## Computed maximum gap near the Fermi level and change in volume per atom for point defects in crystals that contain oxygen

Using VASP 6.6.1 with PBEsol, the maximum gap near the Fermi level and change in volume per atom were calculated for 6 point defects in crystals that contain oxygen, and the results are collected below.

```
crystal    crystal structure                      defect  max. gap near the Fermi level (eV)  change in volume (%)
WO3                   P4/ncc                    12.5% In                               0.593                   5.8
LaAlO3                  Imma                      25% Ca                               4.063                  −1.2
Sr2ZrTiO6               I4/m  Bi-doped, cell of 40 atoms                               1.019                   1.6
MgZnO2                  P3m1                    5.56% Cl                               1.269                   3.6
AlGaO3                   R-3                     8.33% N                               2.698                   1.2
NbAlO4                  C2/m                      25% Ga                               3.550                   1.5
```

The maximum gap near the Fermi level ranges from 0.593 eV for WO3 with 12.5% In to 4.063 eV for LaAlO3 with 25% Ca. In general, the maximum gap near the Fermi level is smaller where the change in volume per atom is larger, although the trend is not strict.

MgZnO2 with 5.56% Cl and Bi-doped Sr2ZrTiO6 run against this tendency. The change in volume per atom of MgZnO2 with 5.56% Cl is larger (3.6 % against 1.6 %), yet its maximum gap near the Fermi level is larger (1.269 eV against 1.019 eV). For the 3 crystals that contain aluminium, the maximum gap near the Fermi level averages 3.437 eV. The remaining crystals average 0.960 eV.